**Table of longitudinal speed of sound, band gap, transverse speed of sound and density for crystals of three elements**

Each row is one of 9 crystals of three elements. The columns hold the longitudinal speed of sound, band gap, transverse speed of sound and density. We calculated them in GPAW with PBEsol.

```
crystal          structure  longitudinal speed of sound (km/s)  band gap (eV)  transverse speed of sound (km/s)  density (g/cm³)
TiRu2W              P4/mmm                                 5.9          0.000                             3.002             12.6
TiOsTe        half-Heusler                                 5.0          0.632                             2.471             10.7
Y4CdHg3              Im-3m                                 3.5          0.000                             1.752              9.0
ZrHfO4                R-3m                                 7.0          3.423                             3.670              8.6
TiNbN2                Pmm2                                 8.9          0.000                             5.209              7.0
KTaSe3    cubic perovskite                                 4.5          0.000                             2.421              5.9
MgTiSe3                R-3                                 4.6          0.241                             2.394              4.7
MgCdF4                Cmmm                                 5.4          4.069                             2.565              4.5
Na2CdSe2              Ibam                                 3.0          1.273                             1.517              4.1
```

Compare the longitudinal speed of sound with the transverse speed of sound. On the whole, a higher longitudinal speed of sound comes with a higher transverse speed of sound. MgTiSe3 and KTaSe3 break the pattern. MgTiSe3 has the higher longitudinal speed of sound, at 4.6 km/s against 4.5 km/s. Its transverse speed of sound, 2.394 km/s, is lower than the 2.421 km/s of KTaSe3.